Computed band gap and mean nearest-neighbour distance for crystals that contain zinc

This table covers 11 crystals that contain zinc. For each it gives band gap and mean nearest-neighbour distance, as calculated with TM using VASP.

| crystal | band gap (eV) | mean nearest-neighbour distance (Å) |
|---|---|---|
| Zn2GaCuS4 (I-42m) | 1.48 | 2.30 |
| Zn2InCuS4 (I-42m) | 0.95 | 2.32 |
| ZnS (rock salt) | 0.00 | 2.52 |
| ZnTe (zinc blende) | 1.64 | 2.62 |
| TiZnGaIr (F-43m) | 0.38 | 2.65 |
| TiZn (CsCl type) | 0.00 | 2.69 |
| SrZnSi (P6_3/mmc) | 0.00 | 2.74 |
| ZnPbTe2 (P-4m2) | 0.18 | 2.77 |
| BaZnSi (P6_3/mmc) | 0.00 | 2.82 |
| ZnTe (rock salt) | 0.00 | 2.83 |
| ZnTe (NiAs type) | 0.00 | 2.83 |

Where the band gap is larger, the mean nearest-neighbour distance is mostly smaller. One exception is ZnPbTe2 against ZnS. ZnPbTe2 has the larger band gap (0.18 eV against 0.00 eV), but its mean nearest-neighbour distance is larger: 2.77 Å against 2.52 Å.